Lattice parameter b, lattice parameter c, mean nearest-neighbour distance and lattice thermal conductivity at 300 K of crystals of space group Pmc2_1

The table below lists the lattice parameter b, lattice parameter c, mean nearest-neighbour distance and lattice thermal conductivity at 300 K of 8 crystals of space group Pmc2_1, calculated with PET-MAD-S 1.6 in UPET 0.3.1.

```
crystal   b (Å)   c (Å)  mean nearest-neighbour distance (Å)  lattice thermal conductivity at 300 K (W/(m K))
ZnInNO   5.8035  5.4753                               2.0351                                               18
MgZnS2   6.7906  6.3725                               2.3659                                               15
ZnAlNO   5.5104  5.0893                               1.8652                                               28
ZnGaNO   5.5854  5.2062                               1.9181                                               40
MgZnSe2  7.1341  6.7106                               2.4867                                               14
MgZnTe2  7.7176  7.2898                               2.6849                                               11
ScGaN2   5.8819  5.1845                               1.9818                                               42
MgZnO2   5.6192  5.1463                               1.9653                                               32
```

The highest lattice thermal conductivity at 300 K in the table, 42 W/(m K), is found for ScGaN2. At the other end, MgZnTe2 has the lowest lattice thermal conductivity at 300 K, 11 W/(m K). On the whole, the higher the lattice thermal conductivity at 300 K, the smaller the lattice parameter c.

ZnGaNO goes against the trend when set beside ZnAlNO. Its lattice thermal conductivity at 300 K is higher, 40 W/(m K) against 28 W/(m K), while its lattice parameter c is larger, 5.2062 Å against 5.0893 Å. Among the crystals that contain magnesium, 4 in number, the mean lattice thermal conductivity at 300 K is 18 W/(m K), against 32 W/(m K) among the others.